We calculated the ionisation energy, electron affinity and band gap of 9 films that contain germanium with PBEsol, using GPAW. The results are collected in the table.

| crystal | crystal structure | film | ionisation energy (eV) | electron affinity (eV) | band gap (eV) |
|---|---|---|---|---|---|
| SiGe(110) | zinc blende | 13.8 Å, H-capped | 4.4 | 3.607 | 0.82 |
| Si2Ge(010) | Imm2 | 11.7 Å, H-capped | 4.5 | 3.682 | 0.85 |
| SiGeN2O(001) | P2_1 | 19.2 Å | 6.5 | 3.723 | 2.82 |
| MgGeN2(100) | Pna2_1 | 8.2 Å | 4.9 | 3.518 | 1.40 |
| Ge2Sn(001) | C2/m | 10.8 Å, H-capped | 4.5 | 4.040 | 0.50 |
| Ge2N2O(010) | Cc | 8.1 Å | 6.6 | 4.771 | 1.81 |
| SiGe2(100) | Imma | 4.0 Å, H-capped | 4.9 | 2.900 | 2.04 |
| Ca2ZrGeB2P2(100) | – | 8 Å, Zr at the surface | 3.3 | 3.021 | 0.26 |
| GeSn2C(100) | Pmn2_1 | 3.9 Å | 4.7 | 3.893 | 0.77 |

Of the crystals in the table, SiGeN2O(001) had the largest band gap (2.82 eV) and Ca2ZrGeB2P2(100) the smallest band gap (0.26 eV). On the whole, the ionisation energy tended to be higher where the band gap was larger. Comparing SiGe(110) with Ge2Sn(001) gave an exception. SiGe(110) had a larger band gap, 0.82 eV against 0.50 eV, and still an ionisation energy that was lower, 4.4 eV against 4.5 eV. For the 3 crystals that contain nitrogen, the mean band gap came to 2.01 eV, compared with 0.87 eV for the others.